For 7 crystals of space group R3m, the density of states near the Fermi level, formation energy, mean nearest-neighbour distance and density were calculated with HSE06 using the unnamed plane-wave code and are given below.

| crystal | DOS within 0.2 eV of the Fermi level (states/eV per atom) | formation energy (eV/atom) | mean nearest-neighbour distance (Å) | density (g/cm³) |
|---|---|---|---|---|
| Sr2ZnPt | 0.455 | -0.6300 | 2.9087 | 5.375 |
| Sr2CdPt | 0.518 | -0.5377 | 3.0233 | 5.447 |
| Ga3InBSb5 | 0.029 | 0.0100 | 2.5631 | 5.630 |
| Ga3InBBi5 | 0.084 | 0.2275 | 2.6575 | 7.412 |
| Nb2GaC | 0.332 | -0.6821 | 2.3330 | 7.794 |
| In2CuAu2Sb | 0.310 | -0.1017 | 2.7222 | 9.992 |
| TaMoCN | 0.264 | -0.4753 | 2.1249 | 11.808 |

A higher formation energy mostly goes with a lower density of states near the Fermi level. Compared with Nb2GaC, Sr2CdPt has a higher formation energy, -0.5377 eV/atom against -0.6821 eV/atom, and nevertheless a higher density of states near the Fermi level, 0.518 states/eV per atom against 0.332 states/eV per atom.

For the 3 crystals that contain indium, the formation energy averages 0.0453 eV/atom, compared with -0.5813 eV/atom for the rest. Among these crystals, the formation energy of Ga3InBBi5 is highest, at 0.2275 eV/atom. That of Nb2GaC is lowest, at -0.6821 eV/atom.